**Notes on films that contain zinc: surface energy and mean nearest-neighbour distance**

This table gives the surface energy and mean nearest-neighbour distance of 9 films that contain zinc. The values are results of calculations with PET-OMat-S in UPET 0.3.1.

| crystal | crystal structure | film | surface energy (J/m²) | mean nearest-neighbour distance (Å) |
|---|---|---|---|---|
| ZnAlIr4B4(110) | C2/m | 5.7 Å | 1.79 | 2.1431 |
| ZnO(110) | rock salt | 6.1 Å | 1.29 | 2.0235 |
| ZnSnN2(11-20) | P-6m2 | 5.4 Å | 0.96 | 2.0730 |
| LuZnInNi(110) | F-43m | 6.9 Å | 0.94 | 2.7070 |
| ZnInAsTe(11-20) | R3m | 6.4 Å | 0.38 | 2.5596 |
| Zn5SeS4(11-20) | R3m | 7.7 Å | 0.35 | 2.3091 |
| Zn2SeS(11-20) | R3m | 7.8 Å | 0.32 | 2.3379 |
| Zn2TeSe(11-20) | P3m1 | 6.3 Å | 0.21 | 2.4823 |
| ZnHg2Te3(010) | Imm2 | 6.9 Å | 0.13 | 2.7316 |

Among these crystals, the surface energy of ZnAlIr4B4(110) is highest, namely 1.79 J/m². That of ZnHg2Te3(010) is lowest, namely 0.13 J/m². On the whole, the mean nearest-neighbour distance is smaller where the surface energy is higher. This is a tendency, not a law. Not every pair follows this. LuZnInNi(110) has a surface energy of 0.94 J/m², and Zn2SeS(11-20) one of 0.32 J/m². The mean nearest-neighbour distance of LuZnInNi(110) is larger, however, at 2.7070 Å compared with 2.3379 Å. The 3 crystals that contain tellurium have a mean surface energy of 0.24 J/m². For the others, the mean is 0.94 J/m².